Tabulated minimum optical phonon frequency, mean nearest-neighbour distance and maximum zone-centre phonon frequency without LO shift for crystals of space group P6_3/mmc

For 8 crystals of space group P6_3/mmc, the minimum optical phonon frequency, mean nearest-neighbour distance and maximum zone-centre phonon frequency without LO shift were computed with MACE 0.3.16 using MACE-MPA-0+D3(BJ). The values are collected in the table below. As for the mean atomic mass, it follows from the formula alone and is not a product of the calculations.

```
crystal  mean atomic mass (u)  min. optical phonon at Γ (cm⁻¹)  mean nearest-neighbour distance (Å)  max. phonon at Γ, no LO shift (cm⁻¹)
KLiO2                    19.5                            -29.1                                2.042                                   797
KLiSe2                   51.0                            -26.6                                2.795                                   226
WSe2                    113.9                             22.5                                2.540                                   298
GaS                      50.9                             24.7                                2.339                                   356
GaCuO2                   41.3                             48.4                                1.897                                   686
Na2MgSn                  47.2                             54.6                                3.037                                   233
GaInO3                   46.5                             82.0                                2.004                                   632
AlInO3                   38.0                             92.5                                1.942                                   745
```

The table shows a general tendency for the maximum zone-centre phonon frequency without LO shift to decrease with increasing mean nearest-neighbour distance, even if individual crystals depart from it. A comparison of KLiO2 with GaCuO2 runs the other way. With 2.042 Å against 1.897 Å, the mean nearest-neighbour distance of KLiO2 is larger, while its maximum zone-centre phonon frequency without LO shift, 797 cm⁻¹ against 686 cm⁻¹, is higher. At the upper end of the mean nearest-neighbour distance values stands Na2MgSn with 3.037 Å. The lower end is held by GaCuO2, with 1.897 Å.

When a phonon frequency in the table is negative, it stands for an imaginary frequency. The structure in question is then not stable in this form.